### Table of work function and mean nearest-neighbour distance for films with (110) faces

The table lists the work function and mean nearest-neighbour distance of 17 films with (110) faces. All values were calculated with PBEsol in VASP 6.6.1.

```
crystal        crystal structure                     film  work function (eV)  mean nearest-neighbour distance (Å)
GaFe3(110)                 Fm-3m                    8.0 Å               4.803                                2.415
Mn2FeNi(110)              P4/mmm                    4.0 Å               4.280                                2.435
MnNiSb(110)         half-Heusler                    4.1 Å               4.459                                2.402
HfC(110)               rock salt                    6.5 Å               3.365                                2.158
Al2NiRh(110)              P4/mmm                    8.3 Å               4.847                                2.467
VWSi4(110)                  C2/m                    8.8 Å               5.005                                2.506
LaPtGe(110)               I4_1md                    6.0 Å               3.574                                2.612
InP(110)                       –   8 Å, In at the surface               4.801                                2.614
Fe(110)                      bcc                    3.9 Å               4.954                                2.388
TiCo(110)              CsCl type                   12.5 Å               4.178                                2.479
Ti2N(110)               I4_1/amd                    7.3 Å               3.358                                1.987
Pt(110)                      fcc                    9.7 Å               5.314                                2.671
AlCo(110)                      –  10 Å, Al at the surface               4.948                                2.417
AlCoAgSn(110)                  –   8 Å, Sn at the surface               4.245                                2.519
TaW3(110)                  Fm-3m                    4.5 Å               4.624                                2.609
ZnNi(110)                 P4/mmm                    9.4 Å               4.571                                2.451
TiAl(110)                 P4/mmm                   11.9 Å               4.138                                2.770
```

Knowing the work function of a crystal here says little about its mean nearest-neighbour distance. TiAl(110) has the largest mean nearest-neighbour distance in the table, 2.770 Å. The smallest mean nearest-neighbour distance belongs to Ti2N(110), at 1.987 Å.